Listed here are 16 films that contain magnesium with their band gap, work function, surface energy and density of states near the Fermi level. The values were calculated with PBEsol, using GPAW 26.7.0.

```json
[
  {"crystal": "MgSiAs2(11-20)", "crystal structure": "P3m1", "film": "6.0 Å", "band gap (eV)": 0.000, "work function (eV)": 5.128, "surface energy (J/m²)": 0.4, "DOS within 0.2 eV of the Fermi level (states/eV per atom)": 0.9},
  {"crystal": "MgNi2Sn(110)", "crystal structure": "Heusler", "film": "6.5 Å", "band gap (eV)": 0.000, "work function (eV)": 4.326, "surface energy (J/m²)": 1.2, "DOS within 0.2 eV of the Fermi level (states/eV per atom)": 0.6},
  {"crystal": "MgTi(110)", "crystal structure": "CsCl type", "film": "7.1 Å", "band gap (eV)": 0.000, "work function (eV)": 4.207, "surface energy (J/m²)": 1.5, "DOS within 0.2 eV of the Fermi level (states/eV per atom)": 1.7},
  {"crystal": "Mg2CdAu(110)", "crystal structure": "Heusler", "film": "9.4 Å", "band gap (eV)": 0.000, "work function (eV)": 4.117, "surface energy (J/m²)": 0.8, "DOS within 0.2 eV of the Fermi level (states/eV per atom)": 0.3},
  {"crystal": "MgScGe2(010)", "crystal structure": "Amm2", "film": "6.1 Å", "band gap (eV)": 0.000, "work function (eV)": 4.069, "surface energy (J/m²)": 1.2, "DOS within 0.2 eV of the Fermi level (states/eV per atom)": 0.8},
  {"crystal": "MgAg3(100)", "crystal structure": "I4/mmm", "film": "10.2 Å", "band gap (eV)": 0.000, "work function (eV)": 4.057, "surface energy (J/m²)": 1.1, "DOS within 0.2 eV of the Fermi level (states/eV per atom)": 0.4},
  {"crystal": "MgIn2(010)", "crystal structure": "C2/m", "film": "6.5 Å", "band gap (eV)": 0.000, "work function (eV)": 4.048, "surface energy (J/m²)": 0.7, "DOS within 0.2 eV of the Fermi level (states/eV per atom)": 0.6},
  {"crystal": "Lu2MgGa(110)", "crystal structure": "Heusler", "film": "7.5 Å", "band gap (eV)": 0.000, "work function (eV)": 3.910, "surface energy (J/m²)": 1.1, "DOS within 0.2 eV of the Fermi level (states/eV per atom)": 0.8},
  {"crystal": "MgNi(110)", "crystal structure": "CsCl type", "film": "8.5 Å", "band gap (eV)": 0.000, "work function (eV)": 3.881, "surface energy (J/m²)": 1.3, "DOS within 0.2 eV of the Fermi level (states/eV per atom)": 0.5},
  {"crystal": "Mg3Sn(0001)", "crystal structure": "P6_3/mmc", "film": "5.2 Å", "band gap (eV)": 0.000, "work function (eV)": 3.864, "surface energy (J/m²)": 0.6, "DOS within 0.2 eV of the Fermi level (states/eV per atom)": 0.5},
  {"crystal": "Mg2PtSi(10-10)", "crystal structure": "P6_3/mmc", "film": "11.1 Å", "band gap (eV)": 0.000, "work function (eV)": 3.776, "surface energy (J/m²)": 1.5, "DOS within 0.2 eV of the Fermi level (states/eV per atom)": 0.3},
  {"crystal": "MgZn2(001)", "crystal structure": "C2/c", "film": "12.1 Å", "band gap (eV)": 0.000, "work function (eV)": 3.772, "surface energy (J/m²)": 0.6, "DOS within 0.2 eV of the Fermi level (states/eV per atom)": 0.3},
  {"crystal": "Mg4Ni3(110)", "crystal structure": "C2/m", "film": "11.4 Å", "band gap (eV)": 0.000, "work function (eV)": 3.647, "surface energy (J/m²)": 1.2, "DOS within 0.2 eV of the Fermi level (states/eV per atom)": 0.7},
  {"crystal": "MgSc2Ga2(100)", "crystal structure": "P4/mbm", "film": "14.5 Å", "band gap (eV)": 0.000, "work function (eV)": 3.606, "surface energy (J/m²)": 1.6, "DOS within 0.2 eV of the Fermi level (states/eV per atom)": 0.8},
  {"crystal": "Y2MgC2(11-20)", "crystal structure": "P-6m2", "film": "5.6 Å", "band gap (eV)": 0.000, "work function (eV)": 3.283, "surface energy (J/m²)": 1.3, "DOS within 0.2 eV of the Fermi level (states/eV per atom)": 0.5},
  {"crystal": "LuMg(11-20)", "crystal structure": "WC type", "film": "8.2 Å", "band gap (eV)": 0.000, "work function (eV)": 3.281, "surface energy (J/m²)": 1.0, "DOS within 0.2 eV of the Fermi level (states/eV per atom)": 1.6}
]
```

Of the crystals listed, MgSc2Ga2(100) has the highest surface energy, at 1.6 J/m², and MgSiAs2(11-20) the lowest, at 0.4 J/m². No consistent connection between the work function and the surface energy can be seen among these crystals. With a work function of 3.910 eV, Lu2MgGa(110) nearly matches Mg3Sn(0001) (3.864 eV). Its surface energy of 1.1 J/m², however, is clearly different from the 0.6 J/m² of Mg3Sn(0001).